Computed median optical transition energy, refractive index at 589 nm and refractive index at 589 nm with excitons across crystals of two elements

All 6 crystals of two elements in the table were run with HSE06+BSE in VASP 6.6.1, and the columns give median optical transition energy, refractive index at 589 nm and refractive index at 589 nm with excitons. For the structures themselves, a prior relaxation with HSE06 was used.

| crystal | structure | median optical transition energy (eV) | refractive index at 589 nm | refractive index at 589 nm, with excitons |
|---|---|---|---|---|
| MgO | rock salt | 10.40 | 1.796 | 1.9 |
| MgSe | zinc blende | 5.29 | 2.448 | 2.4 |
| TiO2 | I4_1/amd | 5.88 | 2.560 | 2.5 |
| Mg2C3 | Pnnm | 6.13 | 2.592 | 2.6 |
| SiC | P3m1 | 7.25 | 2.736 | 2.7 |
| BP | zinc blende | 6.16 | 3.222 | 3.2 |

If you order the table by refractive index at 589 nm with excitons, you get the same order as by refractive index at 589 nm, with no exceptions. Of all entries, BP shows the highest refractive index at 589 nm with excitons, 3.2, and MgO the lowest, 1.9.